**Calculated energy above the bulk and mean nearest-neighbour distance of sheets that contain molybdenum**

The table lists the energy above the bulk and mean nearest-neighbour distance of 7 sheets that contain molybdenum, calculated with MACE-MPA-0+D3(BJ) in MACE 0.3.16.

| crystal | form | energy above the bulk (J/m²) | mean nearest-neighbour distance (Å) |
|---|---|---|---|
| W2MoSeS5 | single layer | 0.54 | 2.4209 |
| Mo2SeS3 | 2 layers | 0.56 | 2.4290 |
| W3MoSe2S6 | single layer | 0.51 | 2.4269 |
| MoSe2 | single layer | 0.49 | 2.5354 |
| Mo3Te2Se3S | 2 layers | 0.50 | 2.5321 |
| MoS2 | single layer | 0.59 | 2.4137 |
| WMo2Se6 | single layer | 0.49 | 2.5342 |

The mean nearest-neighbour distance ranges from 2.4137 Å for MoS2 to 2.5354 Å for MoSe2. In most cases the energy above the bulk is lower where the mean nearest-neighbour distance is larger. Compared with W2MoSeS5, Mo2SeS3 has a larger mean nearest-neighbour distance (2.4290 Å against 2.4209 Å), while its energy above the bulk is higher (0.56 J/m² against 0.54 J/m²).